# Volume per atom and maximum zone-centre phonon frequency without LO shift, calculated for crystals of two elements

Calculated with Tersoff in LAMMPS, the volume per atom and maximum zone-centre phonon frequency without LO shift of 9 crystals of two elements are listed here. Mean atomic mass needs no calculation and is derived from the formula.

```
crystal    structure  volume per atom (Å³)  mean atomic mass (u)  max. phonon at Γ, no LO shift (cm⁻¹)
GaN         wurtzite                  11.4                    42                                 787.8
ZnO      zinc blende                  11.8                    41                                 660.6
SiGe7          P-4m2                  22.3                    67                                 432.7
SiO2        P4_12_12                  15.3                    20                                1232.5
SiO2          P6_222                  14.3                    20                                1241.4
Si7Ge          P-43m                  20.3                    34                                 527.4
GaAs        wurtzite                  22.6                    72                                 349.4
SiGe        wurtzite                  21.3                    50                                 446.5
SiGe            R-3m                  21.3                    50                                 502.2
```

The highest maximum zone-centre phonon frequency without LO shift is that of SiO2 (P6_222), at 1241.4 cm⁻¹, and the lowest is that of GaAs, at 349.4 cm⁻¹. Where the mean atomic mass is higher, the maximum zone-centre phonon frequency without LO shift is mostly lower. GaN and Si7Ge go against this tendency. The mean atomic mass of GaN is 42 u and that of Si7Ge is 34 u, but the maximum zone-centre phonon frequency without LO shift of GaN, 787.8 cm⁻¹, is higher than that of Si7Ge, 527.4 cm⁻¹.